## Crystals that contain titanium compared by band gap on the k-point mesh and net spin moment per atom

For 15 crystals that contain titanium, band gap on the k-point mesh and net spin moment per atom were calculated with PBE+U in VASP and are tabulated below. A gap below 0.1 eV counts as zero.

```
crystal       structure  gap on the k-point mesh (eV)  net moment per atom (μB)
Ba2TiVO6           C2/c                          1.37                     0.000
Li2Ti3MnO8         R-3m                          1.16                     0.000
TiFe2O5            Cmcm                          2.38                     0.000
Ti2VCuO6             R3                          0.80                     0.000
Li6Ti2CrF18       P-3m1                          2.08                     0.074
Cs2TiNi3F12        R-3m                          2.39                     0.111
Ti2NiP2O10       P2_1/c                          3.07                     0.133
TiCr2Ag6F18       P-3m1                          0.00                     0.149
Ti7Mn2Ag2O19       C2/m                          0.00                     0.200
Sr3Ti4Mn2O15       C2/m                          0.00                     0.254
NaTi2FeF11         C2/m                          1.71                     0.267
Ti2FeAgF11         C2/m                          1.49                     0.267
CaTi2Cr2O9         Pmmn                          0.76                     0.286
KTiMnO4          Pmc2_1                          1.30                     0.571
GdTi2AgO6        Pmc2_1                          2.21                     0.700
```

Band gap on the k-point mesh and net spin moment per atom show no clear relation in this table.